Mean nearest-neighbour distance and surface energy of 16 films that contain carbon, from PET-MAD-S 1.6 calculations in UPET 0.3.1.

```
crystal,crystal structure,film,mean nearest-neighbour distance (Å),surface energy (J/m²)
BaCd2TeC(11-20),P3m1,4.4 Å,2.47,0.435
SnC(11-20),R-3m,7.1 Å,1.82,0.593
Si4Ge3C(010),Cm,9.2 Å,2.13,1.038
Si2Ge2SnC(100),Imm2,7.5 Å,2.08,1.250
Si2GeC(11-20),R3m,5.3 Å,1.98,1.355
Ta2NbC3(001),I4/mmm,20.2 Å,2.19,1.389
Al2CS(11-20),R-3m,9.6 Å,2.11,1.695
HfC(001),rock salt,11.6 Å,2.26,1.804
Si2C(100),Imm2,8.1 Å,1.92,1.812
Nb3CN2(001),Immm,9.4 Å,2.14,1.978
Nb2CS(010),Imm2,9.5 Å,2.27,2.361
TiTaAlC(11-20),R3m,9.2 Å,2.26,2.815
ScNbC2(11-20),R-3m,9.5 Å,2.13,3.022
HfNb2MoC4(010),C2/m,7.9 Å,2.13,3.345
Ti2CN(11-20),R-3m,9.1 Å,2.05,3.541
Ta2VC3(001),Immm,18.3 Å,2.14,3.610
```

Surface energy is highest for Ta2VC3(001) (3.610 J/m²) and lowest for BaCd2TeC(11-20) (0.435 J/m²). Here, knowing mean nearest-neighbour distance says little about surface energy. 3 crystals contain germanium. Their mean surface energy is 1.214 J/m², that of the others 2.185 J/m². For Nb3CN2(001) and HfNb2MoC4(010), mean nearest-neighbour distance is nearly equal at 2.14 Å and 2.13 Å, yet surface energy is 1.978 J/m² and 3.345 J/m².